## Overview of electron affinity and ionisation energy in films with (010) faces that contain oxygen

Below are the electron affinity and ionisation energy of 9 films with (010) faces that contain oxygen. All values were calculated with PBE using VASP 6.6.1. Before these calculations, all structures were relaxed with PBEsol.

```
crystal	crystal structure	film	electron affinity (eV)	ionisation energy (eV)
ZnCdO2(010)	Pmn2_1	6.1 Å	5.59	5.7
V2O5(010)	Pmmn	17.3 Å	5.58	6.6
Ge2N2O(010)	Cmc2_1	5.8 Å	4.85	6.4
Nb2O5(010)	Pmmn	19.3 Å	4.51	5.8
HfTiO4(010)	P2_12_12	10.1 Å	3.88	6.7
TaAlO4(010)	Pbcn	11.3 Å	3.63	7.0
Bi4PClO4(010)	C2/m	7.7 Å	3.43	4.5
ZrHfO4(010)	Pc	10.5 Å	3.21	7.2
HfO2(010)	P2_1/c	10.3 Å	1.87	3.6
```

Of all entries, ZrHfO4(010) has the highest ionisation energy, at 7.2 eV, and HfO2(010) the lowest, at 3.6 eV. There is no clear link between ionisation energy and electron affinity among these crystals. With almost equal ionisation energy (6.6 eV for V2O5(010), 6.7 eV for HfTiO4(010)), the two still differ clearly in electron affinity: 5.58 eV and 3.88 eV.